## Band gap, density of states near the Fermi level and density of crystals that contain silver

PBE+D3 calculations in VASP supply the band gap, density of states near the Fermi level and density for the 7 crystals that contain silver of this table. The column of mean atomic mass is taken from the formula of each crystal.

```
crystal	band gap (eV)	DOS within 0.2 eV of the Fermi level (states/eV per atom)	mean atomic mass (u)	density (g/cm³)
LaAg (CsCl type)	0.0	1.100	123.4	7.5
Li2AgSn2 (I4_1/amd)	0.0	0.239	71.8	5.8
SrAg2Si2 (I4/mmm)	0.0	0.285	71.9	6.0
AgBi (P4/mmm)	0.0	0.391	158.4	11.0
Ca4Li2CdAg (R-3m)	0.0	0.921	49.3	3.0
AgInTe2 (R3m)	0.0	0.178	119.5	5.9
Zn2AgAu (Heusler)	0.0	0.241	108.9	11.5
```

As a rule, the mean atomic mass is higher where the density is higher, with some exceptions. Zn2AgAu has a higher density than LaAg (11.5 g/cm³ against 7.5 g/cm³). Its mean atomic mass, at 108.9 u, is nevertheless lower than the 123.4 u of LaAg. The heavier atoms of LaAg would raise its density, but they take up more room: 27.3 Å³ per atom against 15.7 Å³ for Zn2AgAu. As density is mean atomic mass over volume per atom, this makes LaAg less dense than Zn2AgAu.